### Table of maximum atomic spin moment and maximum gap near the Fermi level for point defects in crystals that contain zirconium

Calculations with r2SCAN+D3(BJ) in VASP 6.6.1 gave the maximum atomic spin moment and maximum gap near the Fermi level of 6 point defects in crystals that contain zirconium, which are listed in the table.

| crystal | crystal structure | defect | max. spin moment of an atom (μB) | max. gap near the Fermi level (eV) |
|---|---|---|---|---|
| ZrI2Cl2 | P2/c | I vacancy, cell of 29 atoms | 0.39 | 1.159 |
| ZrCl4 | P2/c | Se-doped, cell of 30 atoms | 0.53 | 1.613 |
| ZrO2 | CdI2 type | Zr vacancy, cell of 26 atoms | 0.41 | 3.290 |
| ZrTiSeS3 | P3m1 | Se vacancy, cell of 23 atoms | 0.58 | 0.470 |
| ZrHf2Se3S3 | P3m1 | 12.5% Nb | 0.66 | 0.308 |
| ZrNCl | R-3m | S-doped, cell of 24 atoms | 0.20 | 1.894 |

Where the maximum atomic spin moment was larger, the maximum gap near the Fermi level was mostly smaller. Not every pair followed it. Se-doped ZrCl4 had a larger maximum atomic spin moment than the I vacancy in ZrI2Cl2 (0.53 μB against 0.39 μB), but a maximum gap near the Fermi level of 1.613 eV, which was larger than the 1.159 eV of the I vacancy in ZrI2Cl2.